**Films with (010) faces compared by mean nearest-neighbour distance and work function**

Using SIESTA 5.4.2 at the RPBE level, we computed the mean nearest-neighbour distance and work function of 10 films with (010) faces. The table collects these results.

```json
[
  {"crystal": "CuAuSn8(010)", "crystal structure": "C222", "film": "11.8 Å", "mean nearest-neighbour distance (Å)": 2.84, "work function (eV)": 3.76},
  {"crystal": "HfTiRe2(010)", "crystal structure": "–", "film": "9 Å, Hf at the surface", "mean nearest-neighbour distance (Å)": 2.66, "work function (eV)": 3.77},
  {"crystal": "TiNbRe2(010)", "crystal structure": "–", "film": "9 Å, Nb at the surface", "mean nearest-neighbour distance (Å)": 2.66, "work function (eV)": 4.26},
  {"crystal": "TiRe(010)", "crystal structure": "–", "film": "9 Å, Ti at the surface", "mean nearest-neighbour distance (Å)": 2.65, "work function (eV)": 4.11},
  {"crystal": "TiAlRe2(010)", "crystal structure": "–", "film": "9 Å, Al at the surface", "mean nearest-neighbour distance (Å)": 2.64, "work function (eV)": 4.31},
  {"crystal": "NiCu4Ag(010)", "crystal structure": "Cm", "film": "7.4 Å", "mean nearest-neighbour distance (Å)": 2.54, "work function (eV)": 4.11},
  {"crystal": "Ga3SbP2(010)", "crystal structure": "Imm2", "film": "6.1 Å", "mean nearest-neighbour distance (Å)": 2.47, "work function (eV)": 4.41},
  {"crystal": "Ni2Pd2Si3Sn(010)", "crystal structure": "–", "film": "11 Å, Sn at the surface", "mean nearest-neighbour distance (Å)": 2.41, "work function (eV)": 4.09},
  {"crystal": "NiPdSi2(010)", "crystal structure": "–", "film": "11 Å, Si at the surface", "mean nearest-neighbour distance (Å)": 2.36, "work function (eV)": 4.49},
  {"crystal": "HfWO4(010)", "crystal structure": "Cmmm", "film": "10.5 Å", "mean nearest-neighbour distance (Å)": 2.01, "work function (eV)": 3.18}
]
```

Of the crystals in the table, NiPdSi2(010) has the largest work function, 4.49 eV, and HfWO4(010) has the smallest, 3.18 eV. The mean nearest-neighbour distance does not follow the work function in any recognisable way in this set.